# Crystals of space group P-4m2 that contain platinum compared by lattice parameter a, density, shear modulus and elastic constant C13

Listed below are 8 crystals of space group P-4m2 that contain platinum together with their lattice parameter a, density, shear modulus and elastic constant C13, as calculated in LAMMPS 22 Jul 2025 at the EAM level.

| crystal | a (Å) | density (g/cm³) | shear modulus (GPa) | C13 (GPa) |
|---|---|---|---|---|
| Co3Ni3Pt2 | 3.5985 | 13.239 | 61 | 179.11 |
| Fe3Pd3Pt2 | 3.7886 | 13.581 | 59 | 193.09 |
| FeCo2Ni4Pt | 3.5829 | 11.100 | 64 | 163.74 |
| TiFeNi3Pt3 | 3.8264 | 13.877 | 53 | 179.70 |
| Fe2Co3Pt3 | 3.6841 | 14.669 | 54 | 184.92 |
| FeCo3Pt4 | 3.7827 | 16.341 | 64 | 201.36 |
| Cu7Ag2Pt3 | 3.7191 | 13.265 | 40 | 123.10 |
| Fe4Ni7Pt5 | 3.6268 | 14.052 | 54 | 175.58 |

The elastic constant C13 and the density tend to rise together: a higher elastic constant C13 mostly goes with a higher density. One case running against this is Fe3Pd3Pt2, whose elastic constant C13 (193.09 GPa) exceeds that of Fe4Ni7Pt5 (175.58 GPa) while its density (13.581 g/cm³) is lower than that of Fe4Ni7Pt5 (14.052 g/cm³). Of the crystals listed, FeCo3Pt4 has the highest elastic constant C13 (201.36 GPa) and Cu7Ag2Pt3 the lowest (123.10 GPa).